**Crystals of space group C222 that contain germanium compared by lattice parameter b and mean nearest-neighbour distance**

Below, lattice parameter b and mean nearest-neighbour distance for 11 crystals of space group C222 that contain germanium. All of it was calculated in the unnamed plane-wave code at the PBEsol level.

| crystal | b (Å) | mean nearest-neighbour distance (Å) |
|---|---|---|
| Zr3TiSi4Ge4 | 8.9382 | 2.6422 |
| Ti2VGe6 | 8.3896 | 2.6131 |
| ZrTiSi3Ge | 8.7952 | 2.6102 |
| Ti2NbVGe8 | 8.7255 | 2.5887 |
| ZrTi3Si4Ge4 | 8.7254 | 2.5821 |
| ZrTi2NbSi6Ge2 | 8.6968 | 2.5815 |
| TiNbSi3Ge | 8.6539 | 2.5582 |
| TiTaSi3Ge | 8.6481 | 2.5551 |
| TiVSi3Ge | 8.4677 | 2.5084 |
| TiGe2O6 | 9.7354 | 1.7484 |
| Si2GeO6 | 9.0428 | 1.6293 |

Looking at lattice parameter b, the range runs from 8.3896 Å for Ti2VGe6 up to 9.7354 Å for TiGe2O6. There is no clear pattern between lattice parameter b and mean nearest-neighbour distance across these crystals. Moving down the group, the lattice parameter b changes direction along the way: TiVSi3Ge 8.4677 Å, TiNbSi3Ge 8.6539 Å, TiTaSi3Ge 8.6481 Å.